Below are 17 crystals that contain boron with their mean nearest-neighbour distance, bulk modulus and Young's modulus. The values were calculated with MACE-MPA-0+D3(BJ), using MACE.

```
crystal         structure  mean nearest-neighbour distance (Å)  bulk modulus (GPa)  Young's modulus (GPa)
BN               wurtzite                                1.553               431.9                 788.08
B4PN3               P-43m                                1.673               219.2                 269.05
BP               wurtzite                                1.950               149.4                 252.97
BAs           zinc blende                                2.066               185.2                 206.87
B4P3N               P-43m                                1.817               149.4                 202.81
Al3BP2N2            P-4m2                                1.945               133.8                 182.51
B6PN5               P-6m2                                1.531               155.6                 162.47
Sr4MgZnB4O12         C2/m                                1.669               108.0                 134.35
B6Sb5N               P31m                                1.977               114.8                 123.59
AlGaB2N4            P-6m2                                1.661               133.0                 122.80
GaB3PN3                Cm                                1.547                82.8                 115.57
AlBP2               P-4m2                                2.080                83.5                 108.25
GaCu2BS4              I-4                                2.064                99.2                 105.71
GaB3PN3              Pmm2                                1.543                99.5                 101.07
Al3InB2As4P2           C2                                2.270                84.5                  92.42
AlInBAs2P          C222_1                                2.293                77.3                  80.81
Al2GaBSb4              Pm                                2.477                67.8                  71.49
```

The Young's modulus ranges from 71.49 GPa for Al2GaBSb4 to 788.08 GPa for BN. In most cases, the crystal with the higher bulk modulus also has the higher Young's modulus. Not every pair follows the tendency. GaB3PN3 (Pmm2) has a higher bulk modulus than GaB3PN3 (Cm) (99.5 GPa against 82.8 GPa), yet its Young's modulus of 101.07 GPa is lower than the 115.57 GPa of GaB3PN3 (Cm).